We calculated the lattice parameter c, density and mean nearest-neighbour distance of 6 crystals of space group R3c with rSCAN in VASP. The table collects the results.

| crystal | c (Å) | density (g/cm³) | mean nearest-neighbour distance (Å) |
|---|---|---|---|
| MgSiO3 | 12.42 | 4.01 | 1.80 |
| ScAlO3 | 13.10 | 4.10 | 1.91 |
| LiNbO3 | 13.98 | 4.58 | 1.93 |
| BiFeO3 | 13.96 | 8.25 | 2.01 |
| ScInO3 | 14.47 | 5.64 | 2.08 |
| GaInS3 | 17.15 | 4.63 | 2.40 |

Of all entries, GaInS3 has the largest mean nearest-neighbour distance and MgSiO3 the smallest mean nearest-neighbour distance, with 2.40 Å and 1.80 Å. Crystals with a larger mean nearest-neighbour distance tend to have a larger lattice parameter c. One exception is BiFeO3, whose mean nearest-neighbour distance (2.01 Å) is larger than that of LiNbO3 (1.93 Å) while its lattice parameter c (13.96 Å) is smaller than that of LiNbO3 (13.98 Å).